## Computed band gap and volume per atom of crystals of space group Fm-3m that contain fluorine

Calculations with r2SCAN in GPAW gave band gap and volume per atom for 8 crystals of space group Fm-3m that contain fluorine. The table collects the results. Mean atomic masses come from the chemical formula alone.

<table>
<tr><th>crystal</th><th>mean atomic mass (u)</th><th>band gap (eV)</th><th>volume per atom (Å³)</th></tr>
<tr><td>CaSiF6</td><td>22.8</td><td>8.31</td><td>15.35</td></tr>
<tr><td>Na3InF6</td><td>29.8</td><td>5.70</td><td>14.95</td></tr>
<tr><td>Cs2PdF6</td><td>54.0</td><td>2.76</td><td>20.30</td></tr>
<tr><td>Na2ScAgF6</td><td>31.3</td><td>2.38</td><td>16.25</td></tr>
<tr><td>Rb2NaCoF6</td><td>36.7</td><td>0.00</td><td>14.85</td></tr>
<tr><td>K2TeBrF6</td><td>40.0</td><td>0.00</td><td>23.88</td></tr>
<tr><td>ZrTaF6</td><td>48.3</td><td>0.00</td><td>17.82</td></tr>
<tr><td>ZrNbF6</td><td>37.3</td><td>0.00</td><td>17.86</td></tr>
</table>

In most pairs of crystals, the one with the higher mean atomic mass also has the larger volume per atom. One exception is Rb2NaCoF6. Its mean atomic mass of 36.7 u exceeds the 22.8 u of CaSiF6. Its volume per atom, 14.85 Å³, is nevertheless smaller than the 15.35 Å³ of CaSiF6.